## Calculated volume per atom and density of elemental crystals

The table below lists the volume per atom and density of 12 elemental crystals, all calculated with PBE in the unnamed code.

```
crystal  structure  volume per atom (Å³)  density (g/cm³)
C            Pm-3m                   5.6             3.56
V            Pm-3m                  14.7             5.77
P           P4/mbm                  15.7             3.28
Mo            R-3m                  16.5             9.68
Ta            Fmmm                  18.4            16.36
Nb             hcp                  18.7             8.26
P               C2                  20.4             2.53
Hf          P3_121                  22.4            13.26
Zn            Imma                  24.6             4.41
Sb          P4/nmm                  30.4             6.66
Sb             R32                  34.4             5.87
Pb         diamond                  43.9             7.83
```

The volume per atom and the density show no clear relation to each other here. Density follows directly from two numbers: the mean atomic mass and the volume per atom. Dividing the first, in u, by the second, in Å³, and multiplying by 1.6605 gives the density in g/cm³. Although Ta and Nb barely differ in volume per atom (18.4 Å³ and 18.7 Å³), their density is clearly different (16.36 g/cm³ and 8.26 g/cm³).